Table of band gaps: crystals that contain zinc

This table holds calculated band gaps for 9 crystals that contain zinc. The calculations were done in GPAW 26.7.0 at the PW91 level. The crystal structures had been relaxed with PBEsol before these calculations. The mean atomic mass column needs no calculation, since it follows from the formula alone.

```
crystal,mean atomic mass (u),band gap (eV)
Zn3AlGa2In3O12 (Cm),43,1.482
Zn3AgSbO6 (R-3c),47,0.535
Zn4SeS3 (Cm),55,1.872
Zn4SeS3 (P-43m),55,1.886
Zn3SeS2 (R3),57,1.823
Zn3AsP (Pmm2),60,0.000
Zn2HgSe2S (I-4m2),87,0.487
MgZn2Hg (Heusler),89,0.000
MgZnCd2As2I2 (Pm),90,0.000
```

If we separate the 4 crystals that contain sulfur from the rest, their mean band gap is 1.517 eV, against 0.403 eV for the rest. On the whole, a larger band gap goes together with a lower mean atomic mass in this table. Compare Zn4SeS3 (P-43m) with Zn3AlGa2In3O12. The band gap of Zn4SeS3 (P-43m) is larger (1.886 eV against 1.482 eV), while its mean atomic mass is higher (55 u against 43 u), contrary to the tendency. Zn3SeS2 and Zn3AgSbO6 form a further exception. Of the two, Zn3SeS2 has the larger band gap, 1.823 eV versus 0.535 eV for Zn3AgSbO6. Its mean atomic mass, however, is higher: 57 u for Zn3SeS2 and 47 u for Zn3AgSbO6.